This table collects calculated Young's modulus and elastic constant C12 for 11 crystals of two elements, obtained with LDA in CP2K 2026.2.

<table>
<tr><th>crystal</th><th>Young's modulus (GPa)</th><th>C12 (GPa)</th></tr>
<tr><td>Cs2Te (antifluorite)</td><td>9.8</td><td>10.31</td></tr>
<tr><td>Sb2Te3 (R-3m)</td><td>65.8</td><td>22.32</td></tr>
<tr><td>InSe (P6_3/mmc)</td><td>37.5</td><td>23.64</td></tr>
<tr><td>Si3Sn5 (P-43m)</td><td>94.6</td><td>41.06</td></tr>
<tr><td>AlSb (zinc blende)</td><td>81.3</td><td>41.41</td></tr>
<tr><td>InAs (zinc blende)</td><td>71.8</td><td>47.53</td></tr>
<tr><td>YN (rock salt)</td><td>325.1</td><td>85.40</td></tr>
<tr><td>CoBi (NiAs type)</td><td>162.2</td><td>87.45</td></tr>
<tr><td>Ag3Hg (Cu3Au type)</td><td>84.7</td><td>114.53</td></tr>
<tr><td>CoSi (P2_13)</td><td>329.6</td><td>164.07</td></tr>
<tr><td>Ni2Sn (P6_3/mmc)</td><td>120.4</td><td>217.90</td></tr>
</table>

Crystals with a higher Young's modulus mostly have a higher elastic constant C12 as well. Compared with InAs, Si3Sn5 has a higher Young's modulus (94.6 GPa against 71.8 GPa) but a lower elastic constant C12 (41.06 GPa against 47.53 GPa), which runs against the trend. CoSi has the highest Young's modulus in the table, 329.6 GPa, and Cs2Te has the lowest, 9.8 GPa.